Overview of electron affinity and band gap in films with (11-20) faces

This page collects the electron affinity and band gap of 12 films with (11-20) faces, as calculated with r2SCAN in VASP.

\begin{tabular}{lrrrr}
\hline
crystal & crystal structure & film & electron affinity (eV) & band gap (eV) \\
\hline
Al5SbAs3P(11-20) & R3m & 4.0 Å & 3.624 & 2.3 \\
Ga2InSbAs2(11-20) & P3m1 & 4.3 Å & 3.666 & 1.7 \\
Cd3SeS2(11-20) & P-3m1 & 3.9 Å & 4.186 & 1.3 \\
Ga2PN(11-20) & P3m1 & 7.0 Å & 4.125 & 1.4 \\
BaAgBi(11-20) & P6\_3/mmc & 9.8 Å & 3.035 & 0.6 \\
Al4SbAsP2(11-20) & R3m & 4.1 Å & 3.620 & 2.3 \\
MgGeN2(11-20) & R3m & 8.0 Å & 4.105 & 1.0 \\
In5Sb3As2(11-20) & R3m & 4.5 Å & 3.652 & 1.5 \\
GeTe(11-20) & R3m & 10.4 Å & 4.151 & 0.8 \\
Si3Ge(11-20) & R3m & 3.9 Å, H-capped & 2.808 & 2.4 \\
Si4GeSn(11-20) & P3m1 & 4.0 Å, H-capped & 2.929 & 2.3 \\
MgGeSb2(11-20) & P3m1 & 8.9 Å & 4.746 & 0.2 \\
\hline
\end{tabular}

A larger electron affinity tends to go with a smaller band gap, although not in every case. Comparing Ga2InSbAs2(11-20) and BaAgBi(11-20) shows an exception. The electron affinity is larger for Ga2InSbAs2(11-20) (3.666 eV) than for BaAgBi(11-20) (3.035 eV). The band gap, however, is larger for Ga2InSbAs2(11-20) (1.7 eV) than for BaAgBi(11-20) (0.6 eV). In this set, Si3Ge(11-20) has the smallest electron affinity, at 2.808 eV, and MgGeSb2(11-20) the largest electron affinity, at 4.746 eV.